Here we look at 8 films with (110) faces. For each one, revPBE calculations in FLEUR MaX-R8.1 gave the net spin moment per atom and density of states near the Fermi level shown in the table. Before these calculations, the structures had been relaxed with a different method, PBEsol.

| crystal | crystal structure | film | net moment per atom (μB) | DOS within 0.2 eV of the Fermi level (states/eV per atom) |
|---|---|---|---|---|
| NiRh4(110) | – | 13 Å, Ni at the surface | 0.1 | 1.531 |
| Ti6Zn2HgSn3(110) | – | 7 Å, Zn at the surface | 0.3 | 0.855 |
| Al2FeNi3(110) | – | 12 Å, Fe at the surface | 0.6 | 0.630 |
| Ga2Fe3Ru3(110) | – | 8 Å, Ru at the surface | 0.9 | 0.963 |
| FeCo2Ge(110) | Heusler | 8.0 Å | 1.3 | 0.533 |
| Co(110) | fcc | 8.6 Å | 1.7 | 1.090 |
| GaFe3(110) | – | 8 Å, Fe at the surface | 1.7 | 0.913 |
| Fe2CoPd(110) | P4/mmm | 7.6 Å | 2.0 | 0.868 |

Start with the extremes: the net spin moment per atom is largest for Fe2CoPd(110), at 2.0 μB, and smallest for NiRh4(110), at 0.1 μB. Sorting by net spin moment per atom does not sort the crystals by density of states near the Fermi level in any clear way, so the two seem unrelated in this table. Take the 3 crystals that contain cobalt. Their mean net spin moment per atom is 1.7 μB, against 0.7 μB for the others.